**Table of electron affinity and band gap for sheets that contain germanium**

Each of the 6 sheets that contain germanium in the table has its electron affinity and band gap from a calculation with LDA, run in GPAW 26.7.0. The structures used here come from an earlier relaxation with r2SCAN+D3(BJ).

```
crystal	form	electron affinity (eV)	band gap (eV)
GeSn2Se6	2 layers	5.6	0.254
Ge3As2P	single layer	4.1	1.496
CrGeTe3	single layer	4.9	0.290
GeAs	2 layers	4.3	0.813
GeSnSe4	single layer	5.6	0.248
CdGeBr6	2 layers	5.5	1.305
```

The largest band gap belongs to Ge3As2P (1.496 eV), the smallest band gap to GeSnSe4 (0.248 eV). In general, the band gap is smaller where the electron affinity is larger, though not in every case. Compare CdGeBr6 with CrGeTe3: a larger electron affinity for CdGeBr6 (5.5 eV against 4.9 eV) comes with a larger band gap (1.305 eV against 0.290 eV).